# Calculated surface energy, ionisation energy and minimum direct gap of films that contain antimony

For 16 films that contain antimony, the surface energy, ionisation energy and minimum direct gap were calculated with PBEsol in VASP 6.6.1, and the results are collected in the table.

| crystal | crystal structure | film | surface energy (J/m²) | ionisation energy (eV) | minimum direct gap (eV) |
|---|---|---|---|---|---|
| K3SbS4(001) | I-43m | 11.5 Å | 0.25 | 5.79 | 2.2 |
| In5Sb2As3(11-20) | R3m | 4.4 Å | 0.39 | 4.98 | 1.5 |
| GaInSb2(100) | Pmn2_1 | 8.9 Å | 0.40 | 4.80 | 1.1 |
| ZnSb(010) | Pbca | 7.7 Å | 0.44 | 4.48 | 0.9 |
| GaBSb2(11-20) | P3m1 | 7.9 Å | 0.45 | 4.60 | 0.7 |
| GaIn4Sb5(100) | Imm2 | 9.1 Å | 0.45 | 4.57 | 0.7 |
| In5SbP4(100) | I-4m2 | 4.3 Å | 0.50 | 4.72 | 1.1 |
| In3Sb2P(010) | Imm2 | 6.7 Å | 0.50 | 4.80 | 0.6 |
| Al3Ga2Sb4As(11-20) | R3m | 4.3 Å | 0.51 | 5.11 | 1.4 |
| AlGa2Sb3(010) | Imm2 | 13.0 Å | 0.54 | 4.63 | 1.0 |
| Ga2In2SbAs3(11-20) | R3m | 6.4 Å | 0.58 | 4.88 | 0.5 |
| Ga3SbAsP(11-20) | P3m1 | 8.1 Å | 0.58 | 4.88 | 1.2 |
| BaCdSbF(100) | P4/nmm | 6.8 Å | 0.58 | 3.24 | 0.5 |
| Al5SbAs4(100) | I-4m2 | 4.1 Å | 0.63 | 5.08 | 1.4 |
| AlSb(110) | zinc blende | 10.9 Å | 0.64 | 4.86 | 1.1 |
| Al3InSb3As(11-20) | R3m | 17.3 Å | 0.87 | 4.71 | 0.4 |

Of the crystals in the table, K3SbS4(001) has the largest minimum direct gap at 2.2 eV, and Al3InSb3As(11-20) has the smallest, at 0.4 eV. As a rule, the crystals with the larger minimum direct gap are also those whose ionisation energy is higher. AlGa2Sb3(010) and Ga2In2SbAs3(11-20) go against this tendency. The minimum direct gap of AlGa2Sb3(010) is larger (1.0 eV against 0.5 eV), while its ionisation energy is lower: 4.63 eV against 4.88 eV.